**Table of density, band gap, volume per atom and transverse speed of sound for crystals of three elements**

The table lists the density, band gap, volume per atom and transverse speed of sound of 9 crystals of three elements, calculated with r2SCAN+rVV10 in VASP.

| crystal | structure | density (g/cm³) | band gap (eV) | volume per atom (Å³) | transverse speed of sound (km/s) |
|---|---|---|---|---|---|
| KCdF3 | cubic perovskite | 4.12 | 3.7 | 16.799 | 2.436 |
| NiAs2O6 | P-31m | 5.84 | 2.6 | 9.627 | 4.172 |
| KCdCl3 | cubic perovskite | 3.11 | 2.6 | 27.528 | 2.231 |
| GaInN2 | R-3m | 8.05 | 1.1 | 10.965 | 3.734 |
| LuHS | P4/nmm | 8.08 | 0.7 | 14.254 | 2.881 |
| LaHS | P4/nmm | 5.29 | 0.3 | 18.006 | 2.895 |
| HgCdTe2 | P4/mmm | 8.48 | 0.0 | 27.809 | 1.648 |
| TiAlRu2 | Heusler | 8.33 | 0.0 | 13.810 | 3.521 |
| Ga3P2N | P3m1 | 4.62 | 0.0 | 17.068 | 3.582 |

On the whole, a larger volume per atom goes with a lower transverse speed of sound. LaHS and KCdF3 go against this tendency: LaHS has the larger volume per atom of the two (18.006 Å³ against 16.799 Å³), yet its transverse speed of sound, 2.895 km/s, is higher than that of KCdF3, 2.436 km/s.

Ga3P2N and LuHS form a second exception: Ga3P2N has the larger volume per atom (17.068 Å³ against 14.254 Å³), yet its transverse speed of sound is higher (3.582 km/s against 2.881 km/s). KCdF3 and Ga3P2N have nearly the same volume per atom, 16.799 Å³ and 17.068 Å³, but clearly different transverse speed of sound: 2.436 km/s against 3.582 km/s.